Here we collect 13 films that contain nickel together with their mean nearest-neighbour distance and density of states near the Fermi level. Every value was calculated with PBE, using GPAW.

| crystal | crystal structure | film | mean nearest-neighbour distance (Å) | DOS within 0.2 eV of the Fermi level (states/eV per atom) |
|---|---|---|---|---|
| NiRu(101) | – | 8 Å, Ni at the surface | 2.4955 | 1.51 |
| Ti2NiPt(100) | – | 9 Å, Ni at the surface | 2.5657 | 1.28 |
| MnNi3(111) | Cu3Au type | 6.2 Å | 2.4943 | 1.25 |
| Mn2Fe4Ni3(10-10) | – | 10 Å, Mn at the surface | 2.4612 | 1.11 |
| Fe2CoNi(001) | Cmcm | 8.2 Å | 2.4151 | 0.90 |
| YHfCoNi(010) | Pmc2_1 | 15.4 Å | 2.5705 | 0.82 |
| NiPtGe2(010) | Pmc2_1 | 12.1 Å | 2.4204 | 0.53 |
| AlNi(110) | – | 14 Å, Al at the surface | 2.4793 | 0.51 |
| NiPdSiGe(100) | Pmn2_1 | 6.8 Å | 2.3436 | 0.38 |
| NiPtSiGe(010) | P2_1/m | 3.6 Å | 2.2963 | 0.37 |
| Al2NiCuAg(001) | – | 9 Å, Ni at the surface | 2.4224 | 0.36 |
| NiRuSiGe(001) | P2_1/m | 12.9 Å | 2.3521 | 0.36 |
| NiGe(010) | Pmmn | 8.4 Å | 2.3838 | 0.36 |

The mean nearest-neighbour distance hardly differs between Ti2NiPt(100) (2.5657 Å) and YHfCoNi(010) (2.5705 Å). Their densities of states near the Fermi level, however, are quite different, 1.28 states/eV per atom against 0.82 states/eV per atom. There is a tendency for the mean nearest-neighbour distance and the density of states near the Fermi level to rise together: crystals with a larger mean nearest-neighbour distance usually have a higher density of states near the Fermi level.

One exception: YHfCoNi(010) has a larger mean nearest-neighbour distance than MnNi3(111) (2.5705 Å against 2.4943 Å), while its density of states near the Fermi level is lower (0.82 states/eV per atom against 1.25 states/eV per atom). Splitting the table in two, we find a mean density of states near the Fermi level of 0.40 states/eV per atom for the 5 crystals that contain germanium and of 0.97 states/eV per atom for the rest.